### Overview of maximum shift of a host atom and outward shift of the neighbours in point defects in crystals that contain magnesium

The table lists the maximum shift of a host atom and outward shift of the neighbours of 8 point defects in crystals that contain magnesium, calculated with PBEsol in GPAW 26.7.0.

| crystal | crystal structure | defect | max. shift of a host atom (Å) | mean outward shift of neighbours (Å) |
|---|---|---|---|---|
| MgZnCd2O4 | P3m1 | O vacancy (next to 4 Cd), cell of 31 atoms | 0.27 | −0.26 |
| Mg4TeSeS2 | Cmmm | Se vacancy, cell of 31 atoms | 0.14 | −0.13 |
| MgGa3 | P6_3/mmc | Mg vacancy, cell of 23 atoms | 0.12 | −0.10 |
| Na2MgZnAs2 | P-4m2 | Na-on-Mg antisite, −2% biaxial strain in the (001) plane, cell of 24 atoms | 0.08 | 0.03 |
| MgZnS2 | P-4m2 | Zn vacancy, +1.5% biaxial strain in the (001) plane, cell of 31 atoms | 0.10 | 0.06 |
| Mg2SiGeO6 | R3 | Mg vacancy (site 1 of 2), cell of 39 atoms | 0.13 | 0.08 |
| MgCdF4 | Cmmm | Cd vacancy, +1.5% biaxial strain in the (010) plane, cell of 23 atoms | 0.24 | 0.12 |
| MgZn3O4 | P3m1 | Zn vacancy (site 3 of 3), cell of 31 atoms | 0.19 | 0.16 |

In this table, outward shift of the neighbours and maximum shift of a host atom show no clear relation. The largest outward shift of the neighbours in the table belongs to the Zn vacancy in MgZn3O4 (0.16 Å), the smallest to the O vacancy in MgZnCd2O4 (−0.26 Å).